Table of effective hole mass and effective electron mass, crystals of space group P3m1

Calculations with r2SCAN in VASP 6.6.1 were carried out for 15 crystals of space group P3m1. The table gives the resulting effective hole mass and effective electron mass. The crystal structures were relaxed beforehand with PBE. The mean atomic mass is not a product of the calculations. It is fixed by the chemical formula.

```
crystal	hole mass (mₑ)	mean atomic mass (u)	electron mass (mₑ)
GdScO3	0.99	50.0	1.02
AlInSbP	0.18	73.6	0.09
Na3Li3Sb2	0.44	41.7	0.37
MgCd5Se3S3	0.38	76.6	0.14
Na3Li3As2	0.45	30.0	0.16
Si7GeC8	0.59	22.8	0.34
YAl4BN6	0.91	24.3	1.70
AlIn2AsP2	0.20	65.6	0.09
SiC	0.54	20.0	0.35
Mn3CdSe4	0.30	74.1	0.11
Na3Li3Bi2	0.22	63.5	0.08
HfSiC2	0.93	57.6	0.64
AlGaBN3	0.67	24.9	0.35
Al2GaInN4	0.69	36.8	0.21
In2AsP	0.08	83.9	0.03
```

There is a general tendency for the effective electron mass to be larger in crystals whose effective hole mass is larger. The tendency does not hold for Al2GaInN4 and Na3Li3Sb2. Although the effective hole mass of Al2GaInN4 is larger (0.69 mₑ, compared with 0.44 mₑ), its effective electron mass of 0.21 mₑ is smaller than the 0.37 mₑ of Na3Li3Sb2. The mean effective electron mass is 0.75 mₑ among the 3 crystals that contain nitrogen and 0.29 mₑ among those that do not. The largest effective electron mass in the table belongs to YAl4BN6, at 1.70 mₑ. The smallest belongs to In2AsP, at 0.03 mₑ.